Table of band gaps for crystals of three elements

Calculations with optB88-vdW in Quantum ESPRESSO gave the band gaps of 8 crystals of three elements. The table shows the results. All structures were first relaxed with PBE. The calculations here used those structures. Unlike the other columns, the mean atomic mass is not computed. It is fixed by the formula.

```
crystal          mean atomic mass (u)  band gap (eV)
SiGeO4 (I4_1md)                    27           2.69
Mg4CdS5 (R3m)                      37           2.18
Sr2NCl (R-3m)                      56           1.94
Mg4CdSe5 (R3m)                     60           1.57
Mg4CdTe5 (R3m)                     85           1.56
YIrC2 (Amm2)                       76           0.00
Hf2CN (P4/mmm)                     96           0.00
Ta3WSi2 (C2)                      130           0.00
```

The mean atomic mass tends to fall as the band gap rises. When the band gap is larger, the mean atomic mass is mostly lower. Mg4CdTe5 and YIrC2 go against this trend. Mg4CdTe5 has the larger band gap of the two, 1.56 eV against 0.00 eV. Yet its mean atomic mass is higher: 85 u against 76 u. In the series Mg4CdS5 2.18 eV, Mg4CdSe5 1.57 eV, Mg4CdTe5 1.56 eV, one element moves down its group. The band gap decreases with each step.